The table contains 11 crystals that contain titanium together with their density of states near the Fermi level and Fermi velocity, which were calculated with LDA in Quantum ESPRESSO 7.5. Before these calculations, all structures had been relaxed with PBEsol. The mean atomic mass followed from the formula and was therefore not one of the calculated results.

| crystal | structure | mean atomic mass (u) | DOS within 0.2 eV of the Fermi level (states/eV per atom) | mean Fermi velocity (×10⁵ m/s) |
|---|---|---|---|---|
| TiW2 | Fmmm | 138.5 | 0.987 | 4.6 |
| TiTa | R-3m | 114.4 | 1.531 | 4.2 |
| TiNbRu2 | P4/mmm | 85.7 | 0.767 | 3.5 |
| Ti2Pd | I4/mmm | 67.4 | 0.625 | 4.2 |
| TiCo | R-3m | 53.4 | 1.005 | 3.8 |
| TiAlCoCu | P4mm | 49.3 | 0.714 | 3.0 |
| Ti2SiGe | Pmmm | 49.1 | 0.587 | 3.8 |
| TiAlCoNi | P4mm | 48.1 | 0.936 | 2.7 |
| ZrTiC2 | R-3m | 40.8 | 0.155 | 5.4 |
| TiCrC2 | R-3m | 31.0 | 0.482 | 2.9 |
| Ti2CN | P4/mmm | 30.4 | 0.311 | 6.0 |

- At the top end, the density of states near the Fermi level of TiTa was 1.531 states/eV per atom. At the bottom end was ZrTiC2, with a density of states near the Fermi level of 0.155 states/eV per atom.
- Crystals with a higher density of states near the Fermi level tended to have a higher mean atomic mass as well.
- The trend was broken by TiAlCoNi and Ti2Pd: although the density of states near the Fermi level of TiAlCoNi (0.936 states/eV per atom) was higher than that of Ti2Pd (0.625 states/eV per atom), its mean atomic mass (48.1 u) was lower than that of Ti2Pd (67.4 u).
- TiCo and TiNbRu2 likewise went against the tendency. In our results TiCo showed the higher density of states near the Fermi level (1.005 states/eV per atom versus 0.767 states/eV per atom) together with a lower mean atomic mass (53.4 u versus 85.7 u).